Band gap, electron affinity and ionisation energy across films with (100) faces

The band gap, electron affinity and ionisation energy shown below for 6 films with (100) faces were calculated with LDA, with every run done in SIESTA 5.4.2. The structures were not relaxed with the method used for these calculations. They come from an earlier relaxation with HSE06.

```json
[
  {"crystal": "SrO2(100)", "crystal structure": "Cmcm", "film": "7.7 Å", "band gap (eV)": 2.8, "electron affinity (eV)": 1.1, "ionisation energy (eV)": 3.946},
  {"crystal": "K2S3(100)", "crystal structure": "Cmc2_1", "film": "7.2 Å", "band gap (eV)": 1.7, "electron affinity (eV)": 2.8, "ionisation energy (eV)": 4.481},
  {"crystal": "SrCu2SiS4(100)", "crystal structure": "I-42m", "film": "12.3 Å", "band gap (eV)": 1.6, "electron affinity (eV)": 3.2, "ionisation energy (eV)": 4.873},
  {"crystal": "ScHfTaO6(100)", "crystal structure": "P4_2nm", "film": "4.8 Å", "band gap (eV)": 3.9, "electron affinity (eV)": 4.1, "ionisation energy (eV)": 7.941},
  {"crystal": "CdSn4Se5(100)", "crystal structure": "I4/m", "film": "9.3 Å", "band gap (eV)": 0.5, "electron affinity (eV)": 4.1, "ionisation energy (eV)": 4.579},
  {"crystal": "AlCu2BS4(100)", "crystal structure": "I-4", "film": "7.6 Å", "band gap (eV)": 1.2, "electron affinity (eV)": 4.4, "ionisation energy (eV)": 5.564}
]
```

The electron affinity ranges from 1.1 eV for SrO2(100) to 4.4 eV for AlCu2BS4(100). In this set, a higher ionisation energy generally comes with a larger electron affinity, although the relation is not strict. The trend has exceptions. SrCu2SiS4(100) has a higher ionisation energy than CdSn4Se5(100) (4.873 eV against 4.579 eV), yet its electron affinity, 3.2 eV, is smaller than that of CdSn4Se5(100), 4.1 eV.